Crystals of space group P-3m1 compared by minimum direct gaps

Here we compare minimum direct gaps for 13 crystals of space group P-3m1. The values come from calculations with WC, run in FLEUR. Structure relaxation was done separately, with PBE. The formula fixes the mean atomic mass. It is not an output of the calculations.

| crystal | mean atomic mass (u) | minimum direct gap (eV) |
|---|---|---|
| Ca2HN | 23.8 | 1.782 |
| SrMg2N2 | 32.8 | 1.663 |
| Sc2GaInO6 | 37.0 | 1.914 |
| AlInCu2O4 | 41.6 | 1.195 |
| LaYO3 | 55.2 | 3.903 |
| Na3I2Cl | 59.7 | 3.214 |
| KAg3O2 | 65.8 | 1.391 |
| SrCd2P2 | 74.9 | 0.583 |
| SrMg2Sb2 | 76.0 | 1.507 |
| CsAg3O2 | 81.4 | 1.482 |
| CaMg2Bi2 | 101.3 | 0.389 |
| Ge2PbTe3 | 122.5 | 0.542 |
| Pb3Te2S | 151.5 | 0.647 |

Of all the crystals here, LaYO3 has the largest minimum direct gap. Its value is 3.903 eV. The smallest minimum direct gap is that of CaMg2Bi2, 0.389 eV. There is a tendency here. Crystals with a larger minimum direct gap mostly show a lower mean atomic mass. One exception is LaYO3 compared with Ca2HN. The minimum direct gap of LaYO3 is larger (3.903 eV against 1.782 eV). Its mean atomic mass, 55.2 u, is still higher than the 23.8 u of Ca2HN.